### Table of minimum direct gaps for crystals of space group R-3m

Using FLEUR MaX-R8.1 and WC, the minimum direct gaps were calculated for 11 crystals of space group R-3m, as listed in the table below. Before these calculations, all structures had been relaxed with PBE. Keep in mind that the mean atomic mass comes straight from the formula, not from the calculations.

```
crystal	minimum direct gap (eV)	mean atomic mass (u)
NaScF4	6.138	24.0
MgZn4O5	1.168	36.6
Y2ScGaN4	1.393	43.6
NaYF4	6.747	31.3
Y2ScInN4	1.462	49.2
SrPbCl4	4.048	72.8
Y2ScAlN4	1.251	38.2
NaSbF4	3.655	36.8
CsRbF2	5.518	64.1
CsRbBr2	4.201	94.5
BaSrF4	6.623	50.2
```

Of all the crystals listed, NaYF4 comes out with the largest minimum direct gap (6.747 eV), while MgZn4O5 has the smallest (1.168 eV). Sorting the crystals by mean atomic mass does not bring any clear order into the minimum direct gap. Splitting the table helps here: 5 crystals contain fluorine, with a mean minimum direct gap of 5.736 eV, against 2.254 eV for the others.